Volume per atom and formation energy for a set of crystals that contain silicon

For 16 crystals that contain silicon, we calculated the volume per atom and formation energy with PET-MAD-S 1.6, using UPET, and collect the results in the following table.

```
crystal	volume per atom (Å³)	formation energy (eV/atom)
MgSiN2 (Pna2_1)	10.613	-1.3895
Mg2SiSnN4 (Pc)	12.254	-0.9049
MgSi2GeN4 (I-4)	11.174	-0.7693
TiSi2Ge3N8 (Pm)	11.895	-0.7642
Si3Ge3N8 (Cc)	11.368	-0.7292
TaSi2 (P6_422)	14.226	-0.4604
NbSi2 (I4/mmm)	14.555	-0.4347
Ru2SiGe (R-3m)	13.004	-0.4326
SiGe5N8 (Pm)	11.965	-0.3680
Si5Ge (P2_1/m)	20.552	0.0014
Ca2Si3Pb3 (P-4m2)	24.103	0.0127
MoSi2C3 (P3m1)	11.122	0.0275
SiGe2Sn (Cm)	25.001	0.0613
Si3Ge2Sn3 (Cm)	26.187	0.1862
Si2Ge2SnC (P3m1)	19.445	0.2427
Si5Ge4SnC2 (Pm)	18.150	0.2973
```

- Among the crystals in the table, Si3Ge2Sn3 has the largest volume per atom (26.187 Å³) and MgSiN2 has the smallest volume per atom (10.613 Å³).
- Looking down the table, one sees that the volume per atom mostly follows the formation energy: crystals with a higher formation energy usually have a larger volume per atom.
- A comparison of MoSi2C3 with TaSi2 runs against this tendency: MoSi2C3 has a higher formation energy (0.0275 eV/atom against -0.4604 eV/atom), and yet its volume per atom, 11.122 Å³, is smaller than the 14.226 Å³ of TaSi2.
- If the table is split into the 6 crystals that contain nitrogen and the others, the mean volume per atom is 11.545 Å³ for the first group and 18.634 Å³ for the second.